## The defect formation energy and density of states near the Fermi level of point defects in crystals that contain zirconium from calculation

Listed in the table are the defect formation energy and density of states near the Fermi level of 7 point defects in crystals that contain zirconium, computed with PBE using the ABINIT 10.8.3 code.

| crystal | crystal structure | defect | defect formation energy (eV) | DOS within 0.4 eV of the Fermi level (states/eV per atom) |
|---|---|---|---|---|
| ZrHfCN | R3m | Hf-on-Zr antisite, cell of 28 atoms | −0.075 | 0.238 |
| ZrHfAl4C5 | R3m | Al vacancy (site 3 of 4), cell of 32 atoms | 6.054 | 0.270 |
| ZrAl2 | P6_3/mmc | C interstitial, cell of 37 atoms | 1.792 | 0.386 |
| ZrTiSi4 | F222 | Zr vacancy, cell of 35 atoms | 3.848 | 0.427 |
| ZrWS2 | Pmm2 | Zr-on-W antisite, cell of 32 atoms | −3.459 | 0.521 |
| ZrTaSi2 | R-3m | Zr vacancy, cell of 27 atoms | 3.313 | 0.539 |
| Zr4Al3 | P6/mmm | Al-on-Zr antisite (8-fold site), cell of 28 atoms | −0.071 | 0.613 |

There is no obvious tendency connecting defect formation energy and density of states near the Fermi level in this table, so one cannot be used to guess the other. The defect formation energy ranges from −3.459 eV for the Zr-on-W antisite in ZrWS2 up to 6.054 eV for the Al vacancy in ZrHfAl4C5.

The defect energies in this report are for neutral defects, with atoms exchanged with the pure elements.